**Electron affinity, minimum direct gap and mean nearest-neighbour distance of films that contain nitrogen**

In the table below, 9 films that contain nitrogen are listed together with their electron affinity, minimum direct gap and mean nearest-neighbour distance, which were calculated with PBEsol using the unnamed plane-wave code.

\begin{tabular}{lrrrrr}
\hline
crystal & crystal structure & film & electron affinity (eV) & minimum direct gap (eV) & mean nearest-neighbour distance (Å) \\
\hline
InN(10-10) & wurtzite & 15.3 Å & 5.0 & 0.15 & 2.12 \\
Si2N2O(110) & Cmc2\_1 & 18.8 Å & 3.0 & 3.96 & 1.66 \\
Al3GaP2N2(11-20) & P3m1 & 5.2 Å & 4.2 & 1.45 & 2.03 \\
Si2CN4(010) & P2\_1/m & 5.5 Å & 3.7 & 2.40 & 1.49 \\
Sc2InN3(10-10) & P-3m1 & 5.6 Å & 3.5 & 0.55 & 2.02 \\
YSc3InN5(110) & I4mm & 4.6 Å & 2.5 & 0.84 & 2.16 \\
GaN(10-10) & wurtzite & 11.0 Å & 4.1 & 1.60 & 1.89 \\
TaZn2N3(100) & Cmc2\_1 & 9.7 Å & 3.6 & 2.42 & 1.93 \\
Ba2ZnAsN(010) & P2\_1/m & 4.1 Å & 1.5 & 0.88 & 2.17 \\
\hline
\end{tabular}

Ba2ZnAsN(010) is found to have the largest mean nearest-neighbour distance in the table (2.17 Å), while Si2CN4(010) has the smallest (1.49 Å). A larger minimum direct gap tends to go with a smaller mean nearest-neighbour distance in this table. This does not hold for Ba2ZnAsN(010) and InN(10-10). The minimum direct gap of Ba2ZnAsN(010) is larger (0.88 eV against 0.15 eV), but its mean nearest-neighbour distance is larger (2.17 Å against 2.12 Å). Si2CN4(010) and TaZn2N3(100) have nearly the same minimum direct gap (2.40 eV and 2.42 eV), but clearly different values of the mean nearest-neighbour distance (1.49 Å and 1.93 Å).